### Calculated surface energy and mean nearest-neighbour distance of films that contain silicon

Here we look at 21 films that contain silicon. Their surface energy and mean nearest-neighbour distance were calculated with MACE-MPA-0, using MACE 0.3.16, and are collected in the table.

| crystal | crystal structure | film | surface energy (J/m²) | mean nearest-neighbour distance (Å) |
|---|---|---|---|---|
| SiC2(11-20) | P3m1 | 5.9 Å | 0.78 | 1.63 |
| SiGeN2O(100) | P2_1 | 14.4 Å | 1.59 | 1.70 |
| NaScSi2O6(001) | C2/c | 5.1 Å | 1.29 | 1.73 |
| SiO2(110) | rutile | 8.9 Å | 1.11 | 1.76 |
| MgSiN2(110) | I-42d | 6.5 Å | 2.22 | 1.78 |
| MgSiO3(100) | C2/m | 15.5 Å | 0.86 | 1.79 |
| Si3GeSnC3(11-20) | R3m | 8.4 Å | 0.97 | 1.97 |
| Ni2SiGe(010) | Pmc2_1 | 11.3 Å | 1.86 | 2.30 |
| CoNiSi2(100) | P2_1 | 4.5 Å | 1.38 | 2.31 |
| Co2SiGe(001) | P2_1 | 17.8 Å | 1.73 | 2.31 |
| NiRuSi4(101) | P4/mmm | 6.4 Å | 1.12 | 2.33 |
| HfCo2Si2(100) | I4/mmm | 5.5 Å | 2.42 | 2.34 |
| CoRuSi2(110) | P4/mmm | 4.1 Å | 1.41 | 2.40 |
| ScIrSi3(100) | I4mm | 6.1 Å | 1.19 | 2.44 |
| PdSi(001) | Pnma | 15.2 Å | 1.47 | 2.46 |
| HfTiSi2Ge2(110) | F222 | 6.5 Å | 1.51 | 2.52 |
| YTaSi2(010) | Pmc2_1 | 5.3 Å | 1.51 | 2.58 |
| TiTaSi2(010) | Immm | 6.8 Å | 1.28 | 2.60 |
| NbWSi2Ge2(010) | Amm2 | 7.0 Å | 1.55 | 2.62 |
| W3SiGe5(010) | Fmm2 | 21.2 Å | 1.21 | 2.64 |
| Y2AlSi2(100) | Immm | 6.1 Å | 1.35 | 2.68 |

The mean nearest-neighbour distance ranges from 1.63 Å for SiC2(11-20) up to 2.68 Å for Y2AlSi2(100). For this set, the surface energy and the mean nearest-neighbour distance appear to be unrelated. SiO2(110) and NiRuSi4(101) have nearly the same surface energy (1.11 J/m² and 1.12 J/m²), but clearly different mean nearest-neighbour distances (1.76 Å and 2.33 Å).